# Comparing crystals that contain magnesium by band gap and formation energy

Here the calculated band gap and formation energy are shown for 8 crystals that contain magnesium. The values come from PBEsol calculations carried out in Quantum ESPRESSO 7.5. No calculation is involved in the mean atomic mass, which is obtained from the formula. Whether each of these crystals can be made is not something these calculations show, and some exist only on paper.

```
crystal       structure  band gap (eV)  formation energy (eV/atom)  mean atomic mass (u)
MgAgN      half-Heusler          0.000                      0.1696                  48.7
Mg6SbAsP2          C2/m          0.000                     −0.4039                  40.4
MgSc6CdC2         Fm-3m          0.000                     −0.4165                  43.0
KMgBi            P4/nmm          0.462                     −0.4972                  90.8
MgFePb2O4          Pmmm          0.000                     −1.2741                  69.8
MgZr2IN3         P4/mmm          0.000                     −1.3781                  53.7
Mg2CrSO8           Amm2          2.570                     −2.1209                  21.7
Mg4ZnO5          I4/mmm          2.727                     −2.5038                  24.3
```

The two ends of the formation energy column are MgAgN, whose value of 0.1696 eV/atom is the highest, and Mg4ZnO5, whose value of −2.5038 eV/atom is the lowest. Across most of the table, the crystals with a larger band gap are the ones with a lower formation energy. One exception is KMgBi compared with MgZr2IN3: its band gap is larger, 0.462 eV against 0.000 eV, but its formation energy of −0.4972 eV/atom is higher than the −1.3781 eV/atom of MgZr2IN3. Among the crystals, 3 contain oxygen. Their mean formation energy is −1.9663 eV/atom, compared with −0.5052 eV/atom for the remaining ones.